### Crystals of three elements: bulk modulus, elastic constant C33, minimum optical phonon frequency and elastic constant C44

In this experiment the bulk modulus, elastic constant C33, minimum optical phonon frequency and elastic constant C44 of 15 crystals of three elements were computed with MACE-MPA-0, and MACE was used for all runs. The table collects the results.

```
crystal,structure,bulk modulus (GPa),C33 (GPa),min. optical phonon at Γ (cm⁻¹),C44 (GPa)
Co2NiSi2,P3m1,192.63,350.7,147.3,54
ZrMoSi,P-62m,198.44,288.9,124.4,103
InCuO2,R-3m,108.83,279.6,112.0,16
Nb2SiAs,P6_3/mmc,151.72,234.9,103.7,136
CuPtSn2,P-3m1,83.00,170.7,87.8,27
Hf2ZnPt,P4mm,138.27,162.2,85.0,66
Fe12PdPt3,I4/mmm,160.11,183.4,76.2,88
In4AsP3,R-3m,74.57,107.5,54.2,38
Ti7Al4Cu3,P4mm,124.00,161.3,52.8,93
Mg6CdS7,R-3m,71.95,134.1,50.6,39
HgPt2S3,P-3m1,54.81,54.6,50.2,1
Sr4LiMg,I422,15.35,21.6,26.7,10
La2AsO2,I4/mmm,95.97,117.3,-34.6,29
MnFeSi,P6_3/mmc,132.50,232.1,-149.7,37
CdPdO2,P4/mmm,147.62,176.0,-166.6,12
```

The highest elastic constant C44 in this set belongs to Nb2SiAs (136 GPa) and the lowest to HgPt2S3 (1 GPa). The bulk modulus and the elastic constant C44 move mostly in the same direction: a higher bulk modulus usually goes with a higher elastic constant C44. Compare CdPdO2 with Mg6CdS7: although CdPdO2 has the higher bulk modulus, 147.62 GPa as opposed to 71.95 GPa, its elastic constant C44 (12 GPa) is lower than that of Mg6CdS7 (39 GPa). The 4 crystals that contain silicon have a mean elastic constant C44 of 82 GPa, the others one of 38 GPa. In the phonon table, negative frequencies stand for imaginary ones. An imaginary frequency means that the structure is not stable in this form.